Here we have 10 crystals of two elements. Their volume per atom and density were computed with PBE, using the unnamed plane-wave code. The mean atomic mass column is not a result of the calculations but follows from the formula.

| crystal | volume per atom (Å³) | mean atomic mass (u) | density (g/cm³) |
|---|---|---|---|
| CaB3 (I4/mmm) | 11.96 | 18.13 | 2.5 |
| TaO (Pnna) | 13.03 | 98.47 | 12.6 |
| NiPt4 (I4/m) | 14.82 | 167.80 | 18.8 |
| MnGa3 (Fm-3m) | 17.11 | 66.03 | 6.4 |
| ZnS (R3m) | 20.18 | 48.72 | 4.0 |
| LiHg2 (cubic Laves) | 24.77 | 136.04 | 9.1 |
| As4Te3 (Im-3m) | 25.11 | 97.50 | 6.4 |
| Ge3Se4 (Pm-3m) | 25.18 | 76.25 | 5.0 |
| TiTe2 (P4/nmm) | 25.35 | 101.02 | 6.6 |
| SrCl2 (fluorite) | 29.09 | 52.84 | 3.0 |

The mean atomic mass and the density move in the same direction for most of these crystals, with a higher mean atomic mass generally meaning a higher density. Look at LiHg2 and TaO to see that the rule is not strict: LiHg2 has a higher mean atomic mass (136.04 u against 98.47 u), but a lower density (9.1 g/cm³ against 12.6 g/cm³). Density depends on both mass and volume. For LiHg2 the heavier atoms are outweighed by the larger volume per atom, 24.77 Å³ compared with 13.03 Å³ for TaO, so LiHg2 ends up less dense. The density runs from 2.5 g/cm³ for CaB3 up to 18.8 g/cm³ for NiPt4.